**Table of effective electron mass and bulk modulus for crystals that contain lutetium**

The table below lists the effective electron mass and bulk modulus of 14 crystals that contain lutetium. All values were calculated with PBEsol in GPAW.

```
crystal,structure,electron mass (mₑ),bulk modulus (GPa)
LuScP2O8,I-4m2,2.9,160.2
Lu2VAsO8,I-4m2,2.1,146.3
LaLuV2O8,I-4m2,1.1,127.5
LuYV2O8,I-4m2,1.1,141.8
CsLuC2O6,C2/c,1.0,37.8
LuNbO4,I4_1/amd,1.0,143.1
LuTa2AlO8,Immm,1.0,199.4
LuYF6,P2/m,0.5,88.5
Lu2YF9,P-3m1,0.5,89.5
LaLuO3,P-6m2,0.5,110.7
LuYP2O8,I-4m2,0.5,152.3
LuBO3,R-3c,0.5,157.2
LuScAl2O6,P-3m1,0.4,200.1
Li2LuBiS4,C2/m,0.4,51.0
```

The bulk modulus ranges from 37.8 GPa for CsLuC2O6 to 200.1 GPa for LuScAl2O6. The values in the table do not show any clear tendency linking the effective electron mass with the bulk modulus. The 11 crystals that contain oxygen have a mean bulk modulus of 143.3 GPa, against 76.3 GPa for the rest.